Calculated values of ionisation energy and band gap for films with (001) faces

Listed below are the ionisation energy and band gap of 11 films with (001) faces, as calculated with revPBE in GPAW 26.7.0. The geometries used here had been obtained beforehand by relaxation with PBEsol.

```
crystal        crystal structure                     film  ionisation energy (eV)  band gap (eV)
SiGeN2O(001)                P2_1                   14.4 Å                     6.2          2.837
Mg2Cd3O5(001)                  –  12 Å, Mg at the surface                     4.8          0.620
Sc3In2N5(001)                  –  11 Å, In at the surface                     3.8          0.241
Sc3Al2N5(001)                  –  11 Å, Al at the surface                     5.2          0.295
Ga2O3(001)                  C2/m                   11.3 Å                     6.7          1.190
Al3In2N5(001)                  –  10 Å, In at the surface                     1.9          0.282
Cd2As3I(001)                C2/c                    7.8 Å                     4.6          0.383
SnTe(001)              rock salt                    9.4 Å                     3.9          0.342
ZrO2(001)                 P2_1/c                    7.8 Å                     7.0          3.967
PbS(001)               rock salt                   11.8 Å                     4.3          1.280
Si(001)                     C2/m         14.1 Å, H-capped                     4.7          0.812
```

Values of the band gap range from 0.241 eV for Sc3In2N5(001) to 3.967 eV for ZrO2(001). A broad positive relation between band gap and ionisation energy is seen: the crystals with a larger band gap mostly show a higher ionisation energy. An exception to this tendency is provided by PbS(001) and Sc3Al2N5(001): PbS(001) has the larger band gap of the two (1.280 eV against 0.295 eV), yet its ionisation energy (4.3 eV) is lower than that of Sc3Al2N5(001) (5.2 eV). For the remaining crystals the mean band gap is 0.519 eV, whereas for the 4 crystals that contain oxygen it is 2.154 eV.